**Mean nearest-neighbour distance and surface energy of films with (311) faces**

Calculated quantities: mean nearest-neighbour distance and surface energy. Set: 11 films with (311) faces. Method: PET-MAD-S 1.6. Program: UPET 0.3.1.

```
crystal     crystal structure    film  mean nearest-neighbour distance (Å)  surface energy (J/m²)
Ru(311)                   fcc   9.2 Å                               2.5739                    3.0
Ir(311)                   fcc  10.4 Å                               2.6338                    2.9
Ta(311)                   bcc   3.5 Å                               2.6233                    2.9
Rh(311)                   fcc   9.1 Å                               2.6088                    2.6
Cu3Pt(311)         Cu3Au type   5.5 Å                               2.5096                    2.0
Cu(311)                   fcc  14.0 Å                               2.4845                    1.9
Al2Pd(311)       antifluorite   5.3 Å                               2.4651                    1.7
Ag(311)                   fcc   4.9 Å                               2.7899                    1.1
SrF2(311)            fluorite   5.3 Å                               2.3080                    1.1
Mg(311)                   fcc   5.4 Å                               3.1118                    0.8
AuGe2(311)           fluorite   9.3 Å                               2.5849                    0.7
```

No clear relation between surface energy and mean nearest-neighbour distance is seen in this table. The largest value of mean nearest-neighbour distance is found for Mg(311), the smallest for SrF2(311). The two values are 3.1118 Å and 2.3080 Å.